# Change in volume per atom and density of states near the Fermi level of point defects in crystals that contain zirconium

Recorded below are the change in volume per atom and density of states near the Fermi level of 13 point defects in crystals that contain zirconium. Every value was calculated with r2SCAN using the unnamed code.

```
crystal,crystal structure,defect,change in volume (%),DOS within 0.4 eV of the Fermi level (states/eV per atom)
ZrHfTi2Si8,Cm,"Nb-doped, cell of 24 atoms",0.55,0.30
ZrTiSi4,Amm2,"Hf-doped, cell of 30 atoms",1.37,0.25
Zr3Hf3Pd2Si8,Pm,12.5% Al,0.75,0.36
ZrTiSiGe,Pm,12.5% Al,0.67,0.39
ZrHfN2,P-1,"Pb-doped, cell of 32 atoms",2.70,0.28
Ba2ZrRuO6,P4/mmm,"Ca-doped, cell of 40 atoms",-0.77,0.21
ZrAl2Ga,I4/mmm,"Zn-doped, cell of 36 atoms",0.04,0.33
ZrHfSn,P-62m,"Ti-doped, cell of 27 atoms",-0.79,0.56
ZrTa4C5,C2/m,"Mo-doped, cell of 30 atoms",-0.28,0.27
ZrAg5,P4/mmm,"Cu-doped, cell of 24 atoms",-1.17,0.48
Zr5Sn2C3,R-3m,"N-doped, cell of 30 atoms",-0.63,0.32
ZrTi4N5,C2/m,"Pb-doped, cell of 30 atoms",4.75,0.38
ZrTiN2,R-3m,12.5% Hf,1.39,0.36
```

Ordering the crystals by density of states near the Fermi level does not bring the change in volume per atom into any recognisable order. Ti-doped ZrHfSn shows the highest density of states near the Fermi level in the table (0.56 states/eV per atom), Ca-doped Ba2ZrRuO6 the lowest (0.21 states/eV per atom).